Table of lattice parameter a and density for crystals with the spinel structure

Here we look at 6 crystals with the spinel structure. Their lattice parameter a and density were calculated in MACE 0.3.16 with MACE-MPA-0, and the table below shows the results. Unlike the other columns, the mean atomic mass was not calculated but simply follows from the formula of each crystal.

<table>
<tr><th>crystal</th><th>a (Å)</th><th>mean atomic mass (u)</th><th>density (g/cm³)</th></tr>
<tr><td>Cr2NiO4</td><td>8.431</td><td>32.4</td><td>5.024</td></tr>
<tr><td>Cu2SnO4</td><td>8.680</td><td>44.3</td><td>6.293</td></tr>
<tr><td>SiSn2N4</td><td>8.656</td><td>45.9</td><td>6.585</td></tr>
<tr><td>PdRh2O4</td><td>8.794</td><td>53.7</td><td>7.350</td></tr>
<tr><td>CdRh2O4</td><td>8.913</td><td>54.6</td><td>7.172</td></tr>
<tr><td>Cr2HgS4</td><td>10.354</td><td>61.8</td><td>5.180</td></tr>
</table>

There is a general tendency in the table for the lattice parameter a to increase as the mean atomic mass increases. Not every pair follows the trend. Compare SiSn2N4 and Cu2SnO4: the mean atomic mass is 45.9 u for SiSn2N4 and 44.3 u for Cu2SnO4, while the lattice parameter a is 8.656 Å and 8.680 Å, so here the lattice parameter a is smaller for the crystal whose mean atomic mass is higher.